Crystals of three elements: mean nearest-neighbour distance and minimum direct gap

For 10 crystals of three elements, the mean nearest-neighbour distance and minimum direct gap were computed at the TPSS level with VASP. The results are collected in the table.

```
crystal          structure  mean nearest-neighbour distance (Å)  minimum direct gap (eV)
Mg3ZnTe4             P-43m                                2.732                     2.06
Li6Br3N              P-3m1                                2.352                     2.08
CsSnI3    cubic perovskite                                3.410                     0.58
Al3SbP2               Imm2                                2.423                     0.76
SnSiO4             P-42_1m                                1.839                     2.06
Li6I3N               P-3m1                                2.482                     2.19
TiSnO3    cubic perovskite                                2.126                     1.10
SiGeO4                Imm2                                1.651                     3.90
Ba2AgSb            Heusler                                3.611                     0.65
ScAlO3                 R3m                                1.876                     3.20
```

Where the minimum direct gap is larger, the mean nearest-neighbour distance is, as a rule, smaller. Against this trend, the mean nearest-neighbour distance of Li6I3N (2.482 Å) is larger than that of TiSnO3 (2.126 Å), even though the minimum direct gap of Li6I3N (2.19 eV) is larger than that of TiSnO3 (1.10 eV). The mean nearest-neighbour distance ranges from 1.651 Å for SiGeO4 to 3.611 Å for Ba2AgSb.